**Computed volume per atom and density for crystals of space group C2/m**

The table below lists the volume per atom and density of 11 crystals of space group C2/m, all calculated with PBE in CP2K.

```
crystal     volume per atom (Å³)  density (g/cm³)
Zr3CN2                     12.58             6.90
Zn2P2O7                    11.29             4.07
Li2CO3                      9.46             2.16
W3Mo2                      15.92            15.51
WCO                         9.55            12.27
K2LaYTe4                   38.03             4.46
WAs2                       17.37            10.63
Y6TaNbO14                  13.35             5.83
Ta3CrMo2N6                 10.21            11.80
Bi4TeSeO4                  20.39             9.01
HfTi2SnS8                  22.08             4.07
```

The volume per atom and the density did not follow each other in any clear way here. To get density in g/cm³, the mean atomic mass (in u) was divided by the volume per atom (in Å³) and the result multiplied by 1.6605. For the 3 crystals that contain tungsten, the mean density came to 12.80 g/cm³. For the remaining crystals it came to 6.04 g/cm³.